This table holds calculated band gap and mean nearest-neighbour distance for 14 crystals of space group C2/m. The method was LAK, run in VASP. One column is different: the mean atomic mass is taken from the formula, not from the calculations.

```
crystal    mean atomic mass (u)  band gap (eV)  mean nearest-neighbour distance (Å)
Nb6C5                        56          0.000                                2.174
Mg6Te5Se                     72          1.000                                2.883
VWSi4                        58          0.000                                2.567
TiSi3O8                      22          2.341                                1.788
MnNi2Pt                      92          0.000                                2.623
Li5TaO5                      27          4.460                                1.969
Ti2SiGeO8                    27          1.697                                1.852
ZrHf3O8                      63          4.283                                2.094
Ti2SiGe                      49          0.000                                2.629
SiGe3O8                      31          3.379                                1.828
W6C5                        106          0.000                                2.155
Zr2HfTiO8                    45          2.971                                2.032
Hf2TiN3                      74          0.000                                2.199
Mg2As2O7                     28          4.291                                1.756
```

- Compare the mean nearest-neighbour distance with the band gap. In most cases the crystal whose mean nearest-neighbour distance is larger has the smaller band gap.
- Compare Mg6Te5Se and Nb6C5. Mg6Te5Se has the larger mean nearest-neighbour distance, 2.883 Å against 2.174 Å. But its band gap, 1.000 eV, is larger than the 0.000 eV of Nb6C5.
- TiSi3O8 and Mg2As2O7 have almost the same mean nearest-neighbour distance: 1.788 Å and 1.756 Å. Their band gap differs clearly, 2.341 eV against 4.291 eV.
- The mean band gap is 3.346 eV for the 7 crystals that contain oxygen, and 0.143 eV for the rest.